I calculated the net spin moments per atom of 15 crystals that contain zirconium with PBE. The program used was CP2K. The results are collected in the table. The mean atomic mass depends only on the chemical formula. It is therefore not a calculated property.

```json
[
  {"crystal": "ZrVPb2S6 (P-3m1)", "mean atomic mass (u)": 74.9, "net moment per atom (μB)": 0.09},
  {"crystal": "Zr2TiAl (R-3m)", "mean atomic mass (u)": 64.3, "net moment per atom (μB)": 0.00},
  {"crystal": "Zr2HfCrN4 (R3m)", "mean atomic mass (u)": 58.6, "net moment per atom (μB)": 0.25},
  {"crystal": "ZrMnOsMo (I-4m2)", "mean atomic mass (u)": 108.1, "net moment per atom (μB)": 0.00},
  {"crystal": "SrZrFe4 (F-43m)", "mean atomic mass (u)": 67.0, "net moment per atom (μB)": 1.25},
  {"crystal": "Zr2HfVO8 (Pmm2)", "mean atomic mass (u)": 45.0, "net moment per atom (μB)": 0.08},
  {"crystal": "ZrFe2PbO6 (R3)", "mean atomic mass (u)": 50.6, "net moment per atom (μB)": 0.00},
  {"crystal": "Sr2ZrFeO6 (Fm-3m)", "mean atomic mass (u)": 41.8, "net moment per atom (μB)": 0.20},
  {"crystal": "ZrHf2CrN4 (Pmm2)", "mean atomic mass (u)": 69.5, "net moment per atom (μB)": 0.35},
  {"crystal": "ZrTi2PbO6 (R32)", "mean atomic mass (u)": 49.0, "net moment per atom (μB)": 0.19},
  {"crystal": "ZrFeP (P-62m)", "mean atomic mass (u)": 59.3, "net moment per atom (μB)": 0.44},
  {"crystal": "ZrVH4 (R-3m)", "mean atomic mass (u)": 24.4, "net moment per atom (μB)": 0.21},
  {"crystal": "Sr2ZrRuO6 (C2/m)", "mean atomic mass (u)": 46.4, "net moment per atom (μB)": 0.20},
  {"crystal": "ZrHfTi2Cr2N6 (C2)", "mean atomic mass (u)": 46.1, "net moment per atom (μB)": 0.37},
  {"crystal": "Cs2ZrNi3F12 (R-3m)", "mean atomic mass (u)": 42.3, "net moment per atom (μB)": 0.33}
]
```

A mean net spin moment per atom of 0.55 μB is found for the 3 crystals that contain strontium. The remaining crystals give a mean of 0.19 μB. There is no obvious pattern linking the mean atomic mass to the net spin moment per atom in these data.